The following table covers 8 crystals of space group P4/m and gives their density and formation energy as calculated with PBE in CP2K 2026.2.

| crystal | density (g/cm³) | formation energy (eV/atom) |
|---|---|---|
| HfTiPb2O6 | 9.1 | −2.445 |
| ZrNbPb2O6 | 8.1 | −2.203 |
| Sr4ZrHf2TiO12 | 6.3 | −3.325 |
| Li2TaAsO6 | 5.8 | −1.939 |
| Na2TaNbO6 | 5.7 | −2.601 |
| Li2TaPO6 | 5.5 | −2.180 |
| LaScB4C4 | 4.3 | −0.381 |
| Na2LiSbI6 | 3.9 | −0.904 |

- At 9.1 g/cm³, the density of HfTiPb2O6 is the highest in the set. Na2LiSbI6 has the lowest, 3.9 g/cm³.
- Crystals with a higher density mostly have a lower formation energy.
- The trend fails for HfTiPb2O6 against Sr4ZrHf2TiO12: HfTiPb2O6 leads in density (9.1 g/cm³ against 6.3 g/cm³), but its formation energy is higher (−2.445 eV/atom against −3.325 eV/atom).
- We see a further exception in ZrNbPb2O6 versus Na2TaNbO6. The density of ZrNbPb2O6 is higher (8.1 g/cm³ against 5.7 g/cm³ for Na2TaNbO6), and still the formation energy of ZrNbPb2O6 is higher, at −2.203 eV/atom against −2.601 eV/atom.
- For the 3 crystals that contain lithium, the density averages 5.1 g/cm³. The rest average 6.7 g/cm³.

Whether all of these crystals can be made lies outside what these calculations show, and some of them exist only on paper.